Minimum optical phonon frequency and effective hole mass of crystals of three elements: calculated values

We consider 10 crystals of three elements. For each of them, minimum optical phonon frequency and effective hole mass were calculated with LAK, using VASP.

```
crystal,structure,min. optical phonon at Γ (cm⁻¹),hole mass (mₑ)
YNbO4,Cmmm,-249,2.287
LuScO3,P3m1,162,0.900
Al2SbAs,R3m,72,0.227
GaBP2,P-4m2,208,0.264
YGaN2,P-4m2,177,1.504
Ca2AuN,Heusler,-149,0.287
YScN2,P4/mmm,-100,0.379
In3As2P,I-4m2,-128,0.104
K2IBr,P4/mmm,28,1.125
YAlN2,P4/mmm,-333,0.296
```

Plotting the minimum optical phonon frequency against the effective hole mass would give a scattered picture. In this table the two show no clear connection. Look at the signs of the phonon frequencies in the table. A negative value marks an imaginary frequency. Such a frequency tells us that this form of the structure is not stable.